# Density and volume per atom for a set of crystals that contain bismuth

For this exercise I calculated the density and volume per atom of 7 crystals that contain bismuth with MACE-MPA-0, running MACE, and collected the results in the table below. Unlike the other columns, the mean atomic mass needs no calculation beyond the formula.

```json
[
  {"crystal": "BiSbO4", "structure": "Cmmm", "density (g/cm³)": 7.4, "volume per atom (Å³)": 14.74, "mean atomic mass (u)": 66},
  {"crystal": "LiNbAgBiO6", "structure": "R3", "density (g/cm³)": 6.6, "volume per atom (Å³)": 12.84, "mean atomic mass (u)": 51},
  {"crystal": "KTi2BiO6", "structure": "Fm-3m", "density (g/cm³)": 6.1, "volume per atom (Å³)": 12.05, "mean atomic mass (u)": 44},
  {"crystal": "KTi2BiO6", "structure": "Pmm2", "density (g/cm³)": 5.2, "volume per atom (Å³)": 14.11, "mean atomic mass (u)": 44},
  {"crystal": "Li12Bi3Sb", "structure": "Pm-3m", "density (g/cm³)": 4.6, "volume per atom (Å³)": 18.62, "mean atomic mass (u)": 52},
  {"crystal": "Na3BiO4", "structure": "I-42m", "density (g/cm³)": 4.0, "volume per atom (Å³)": 17.81, "mean atomic mass (u)": 43},
  {"crystal": "Li3BiS3", "structure": "R3c", "density (g/cm³)": 3.8, "volume per atom (Å³)": 20.50, "mean atomic mass (u)": 47}
]
```

No crystal in the table has a volume per atom above that of Li3BiS3 (20.50 Å³) or below that of KTi2BiO6 (Fm-3m) (12.05 Å³). I see a tendency for density and volume per atom to move in opposite directions, with some exceptions.

Compare BiSbO4 with KTi2BiO6 (Fm-3m): with density values of 7.4 g/cm³ and 6.1 g/cm³, the density of BiSbO4 is higher. Its volume per atom, however, is larger, at 14.74 Å³ against 12.05 Å³. Why is BiSbO4 denser than KTi2BiO6 (Fm-3m) when its atoms take up more room? Its atoms are heavier on average, 66 u against 44 u. Density is mean atomic mass over volume per atom, so the heavier atoms more than make up for the extra volume.